**Calculated outward shift of the neighbours, defect formation energy and gap between filled and empty levels for point defects in crystals that contain zinc**

Below are the outward shift of the neighbours, defect formation energy and gap between filled and empty levels for 7 point defects in crystals that contain zinc, calculated with WC as implemented in SIESTA.

| crystal | crystal structure | defect | mean outward shift of neighbours (Å) | defect formation energy (eV) | gap between filled and empty levels (eV) |
|---|---|---|---|---|---|
| Mg3Zn2CdO6 | P3m1 | Mg vacancy (site 2 of 3), cell of 35 atoms | 0.190 | 9.0 | 0.000 |
| ZnGeCl6 | – | Zn vacancy, sheet, cell of 31 atoms | 0.003 | 5.3 | 0.056 |
| MgZn2O3 | C2/m | O vacancy (site 2 of 4), cell of 23 atoms | -0.047 | 5.2 | 1.193 |
| InGaZnO4 | R3m | O vacancy (next to 3 In and 1 Zn), cell of 27 atoms | -0.102 | 4.4 | 0.983 |
| Zn2SeS | Cm | Zn vacancy (site 1 of 6), cell of 35 atoms | -0.202 | 3.2 | 0.000 |
| Mg2ZnCdTe4 | Cm | Te vacancy (next to 1 Cd, 2 Mg and 1 Zn), cell of 31 atoms | -0.225 | 3.1 | 1.456 |
| Zn5TeC2 | P-62m | C vacancy, −2% biaxial strain in the (0001) plane, cell of 23 atoms | -0.216 | 0.5 | 0.000 |

Looking at the outward shift of the neighbours, the extremes are the Mg vacancy in Mg3Zn2CdO6 at 0.190 Å and the Te vacancy in Mg2ZnCdTe4 at -0.225 Å. On the whole, a larger outward shift of the neighbours goes along with a higher defect formation energy in this set. The trend breaks for the C vacancy in Zn5TeC2 relative to the Te vacancy in Mg2ZnCdTe4, where a larger outward shift of the neighbours (-0.216 Å rather than -0.225 Å) comes with a defect formation energy that is lower, namely 0.5 eV rather than 3.1 eV.

All defects here are neutral, with energies given for atoms exchanged with the pure elements.